# Table of bulk modulus and density for crystals that contain zirconium

The table lists the bulk modulus and density of 15 crystals that contain zirconium. All values were calculated with SevenNet-l3i5 in SevenNet.

| crystal | structure | bulk modulus (GPa) | density (g/cm³) |
|---|---|---|---|
| Zr2GeO6 | C222 | 69 | 2.8 |
| ZrHfS4 | P2_1/m | 72 | 5.4 |
| SrZr2SnO6 | Pmm2 | 101 | 5.3 |
| ZrSiN2O | Cc | 139 | 3.4 |
| MgZr2O5 | Cmcm | 140 | 4.3 |
| Zr4Ni7Ge6 | Im-3m | 155 | 8.2 |
| ZrMo3Si8 | C222 | 156 | 5.8 |
| Y4Zr3HfO14 | R-3m | 166 | 5.8 |
| ZrHfN | P-42_1m | 171 | 9.8 |
| Zr2Hf2H7O | Pm | 175 | 7.9 |
| ZrHf3N2 | Immm | 176 | 11.5 |
| ZrHf3O8 | P2_1 | 214 | 8.8 |
| Zr2HfN3 | C2/m | 246 | 9.2 |
| ZrTiMo2C4 | C2/m | 261 | 7.1 |
| ZrHfTa4Nb6N12 | Cm | 310 | 10.8 |

There is a trend. A higher bulk modulus tends to go with a higher density. Not every pair follows the trend. Take ZrTiMo2C4 and ZrHfN, with a bulk modulus of 261 GPa and 171 GPa. The density values are 7.1 g/cm³ and 9.8 g/cm³. So the density of ZrTiMo2C4 is lower, against the trend. The bulk modulus ranges from 69 GPa for Zr2GeO6 to 310 GPa for ZrHfTa4Nb6N12. The bulk modulus of Zr2Hf2H7O is 175 GPa, close to the 176 GPa of ZrHf3N2. The density, however, is 7.9 g/cm³ for Zr2Hf2H7O and 11.5 g/cm³ for ZrHf3N2.